Here we look at 14 point defects in crystals that contain aluminium. For each one, the change in volume per atom and distance to the site's neighbours were calculated with MACE-MPA-0, using MACE 0.3.16.

```
crystal,crystal structure,defect,change in volume (%),mean distance to neighbours (Å)
Al2SbP,P-4m2,"Sn-doped, cell of 32 atoms",0.09,2.637
ScAlO3,R32,25% Mg,3.98,2.145
Al2Cu,I4/mcm,12.5% Mg,3.36,2.680
AlBiO3,R3c,"Ge-doped, cell of 40 atoms",0.01,2.355
Nb3Al2Mo3C4,P-3m1,11.1% Ti,0.12,2.161
Al5InN6,P3m1,6.67% Mg,0.33,2.079
Al7As5P2,R3m,4.76% Ge,0.09,2.472
AlAs,wurtzite,25% Ge,0.38,2.515
AlH3,R-3c,"Sn-doped, −1.6% biaxial strain in the (0001) plane, cell of 64 atoms",1.16,1.863
CaAl2,cubic Laves,"Sn-doped, cell of 24 atoms",1.54,2.930
Al3CuAs2Se2,P-4m2,"Sb-doped, cell of 32 atoms",1.51,2.613
Al3GaO6,Cm,"Zn-doped, cell of 30 atoms",2.35,2.120
Al2Ni,CdI2 type,5.56% Cd,1.80,2.616
Al3Ga3SbAs5,P3m1,16.7% Si,-0.63,2.547
```

If you compare the change in volume per atom with the distance to the site's neighbours, you will not find any clear pattern here.